I used VASP 6.6.1 with PBE to calculate the elastic constant C11, density and Debye temperature for 14 crystals of space group P3m1. The table gives the values I obtained.

```
crystal      C11 (GPa)  density (g/cm³)  elastic Debye temperature (K)
Hg4TeSeS2           60             7.34                          143.6
Cd2HgTe2S           60             6.00                          157.2
Cd4TeSeS2           65             5.08                          181.7
BeCd2Te2Se          65             5.35                          192.8
Mg2Hg2SeS3          75             5.01                          205.8
Zn2CdHg3S6          77             5.87                          206.5
Ge2SnTeSe2          85             5.66                          217.3
Mg2SeS              76             2.66                          294.6
Al2In4As3P3        104             4.44                          298.5
AlGa2AsP2          144             3.86                          409.9
Al2Ga3InP6         142             3.59                          419.9
GaAlP2             150             3.16                          467.8
MgGeN2             234             4.21                          585.5
B3SbAsP            279             4.91                          637.0
```

When I compared the elastic constant C11 with the Debye temperature, a higher elastic constant C11 was most of the time linked to a higher Debye temperature. For Zn2CdHg3S6 and Mg2SeS, the relation is reversed. The elastic constant C11 of Zn2CdHg3S6 is higher (77 GPa against 76 GPa), but its Debye temperature is lower (206.5 K against 294.6 K). I should point out that these calculations cannot tell whether every one of these crystals can be made. Some of them exist only on paper.